### Calculated values for crystals of space group P6/mmm that contain silver: density of states near the Fermi level and lattice parameter a

For 7 crystals of space group P6/mmm that contain silver, the density of states near the Fermi level and lattice parameter a were computed with the unnamed code using PBEsol. The values are collected in the table below. Only the mean atomic mass is independent of the calculations. It is obtained from the formula of each crystal.

<table>
<tr><th>crystal</th><th>DOS within 0.2 eV of the Fermi level (states/eV per atom)</th><th>a (Å)</th><th>mean atomic mass (u)</th></tr>
<tr><td>LaAg2</td><td>0.89</td><td>4.78</td><td>118.2</td></tr>
<tr><td>In2Ni3Ag</td><td>0.79</td><td>5.14</td><td>85.6</td></tr>
<tr><td>SrAg5</td><td>0.41</td><td>5.62</td><td>104.5</td></tr>
<tr><td>NaAg2</td><td>0.26</td><td>4.84</td><td>79.6</td></tr>
<tr><td>AgC6</td><td>0.13</td><td>4.25</td><td>25.7</td></tr>
<tr><td>LaAg3B2</td><td>0.47</td><td>5.84</td><td>80.7</td></tr>
<tr><td>SrGa2Ag3</td><td>0.49</td><td>5.74</td><td>91.8</td></tr>
</table>

In this set, knowing the density of states near the Fermi level of a crystal says little about its lattice parameter a.